Computed refractive index, maximum zone-centre phonon frequency without LO shift and effective hole mass for crystals of three elements

Using PBE+D3(BJ) as implemented in VASP, we obtain the refractive index, maximum zone-centre phonon frequency without LO shift and effective hole mass of 13 crystals of three elements, shown in the table.

| crystal | long-wavelength refractive index | max. phonon at Γ, no LO shift (cm⁻¹) | hole mass (mₑ) |
|---|---|---|---|
| HfSeS (P3m1) | 3.3 | 303.8 | 0.287 |
| SrSnO2 (P4mm) | 2.8 | 361.7 | 0.643 |
| WMoS4 (P-6m2) | 3.5 | 467.1 | 0.674 |
| LiBiO2 (P4mm) | 2.6 | 476.5 | 0.724 |
| Sr2I3Br (P3m1) | 1.9 | 156.0 | 0.762 |
| Ag2ICl (P4mm) | 2.4 | 163.2 | 0.796 |
| LiAsO2 (P4mm) | 2.6 | 596.4 | 0.941 |
| SnPb3I8 (P2/m) | 2.5 | 128.8 | 1.041 |
| MgHgBr4 (P-4m2) | 2.0 | 327.2 | 1.139 |
| CaMg2Cl6 (C2/m) | 1.7 | 345.7 | 1.305 |
| MgZnCl4 (P2/m) | 1.8 | 330.0 | 1.387 |
| LaTeCl (P6_3mc) | 2.5 | 186.8 | 1.552 |
| LiPO3 (R3m) | 1.5 | 1246.4 | 2.352 |

With 2.352 mₑ, LiPO3 tops the table in effective hole mass, and HfSeS comes last with 0.287 mₑ. A larger effective hole mass largely goes together with a lower refractive index, though not for every pair of crystals. LaTeCl departs from this trend: its effective hole mass is larger than that of Sr2I3Br (1.552 mₑ against 0.762 mₑ), yet its refractive index is higher (2.5 against 1.9).